Computed values of density of states near the Fermi level and work function for films with (0001) faces

I used CP2K 2026.2 with optB88-vdW to calculate the density of states near the Fermi level and work function of 6 films with (0001) faces. The table collects the results. For the structures I relied on a prior relaxation with PBE.

| crystal | crystal structure | film | DOS within 0.2 eV of the Fermi level (states/eV per atom) | work function (eV) |
|---|---|---|---|---|
| TaGe2(0001) | P6_222 | 11.3 Å | 0.714 | 4.51 |
| Ru3Mo2(0001) | – | 11 Å, Mo at the surface | 1.134 | 4.64 |
| Nb3Te4(0001) | P6_3/m | 5.5 Å | 0.620 | 4.70 |
| Ru(0001) | – | 11 Å, Ru at the surface | 1.173 | 5.19 |
| Ir2Ru3(0001) | – | 11 Å, Ir at the surface | 1.095 | 5.69 |
| Pt2Ru3(0001) | – | 11 Å, Pt at the surface | 0.861 | 5.77 |

The work function of Pt2Ru3(0001), 5.77 eV, is the largest in the table, and that of TaGe2(0001), 4.51 eV, is the smallest. In these data the density of states near the Fermi level shows no clear dependence on the work function.